## Calculated mean nearest-neighbour distance and surface energy, films with (010) faces

The table below lists the mean nearest-neighbour distance and surface energy of 10 films with (010) faces, all calculated with PET-OMat-S in UPET.

```
crystal          crystal structure    film  mean nearest-neighbour distance (Å)  surface energy (J/m²)
WMo(010)                      Cmmm   4.5 Å                               2.5818                   2.84
TaNb3As2P2(010)                 Cm   6.8 Å                               2.4977                   2.33
Hf3P2(010)                    Pnma   7.1 Å                               2.5989                   1.92
Al3CoNi2(010)                 Cmmm  18.4 Å                               2.4640                   1.56
NiPdSi2(010)                  Pmmn   4.9 Å                               2.3830                   1.25
TaNbVC3(010)                  Imm2   8.7 Å                               2.1096                   1.06
Nb3CN2(010)                   Immm   6.6 Å                               2.1567                   1.06
Pt2SiGe(010)                P2_1/m   3.7 Å                               2.4469                   0.81
Ca2GaAg(010)                  Amm2   6.1 Å                               2.9518                   0.60
Al2InSb3(010)                 Imm2  13.3 Å                               2.7125                   0.52
```

At the top of the range for mean nearest-neighbour distance stood Ca2GaAg(010) with 2.9518 Å, and at the bottom stood TaNbVC3(010) with 2.1096 Å. No clear relation between the mean nearest-neighbour distance and the surface energy was seen in this table.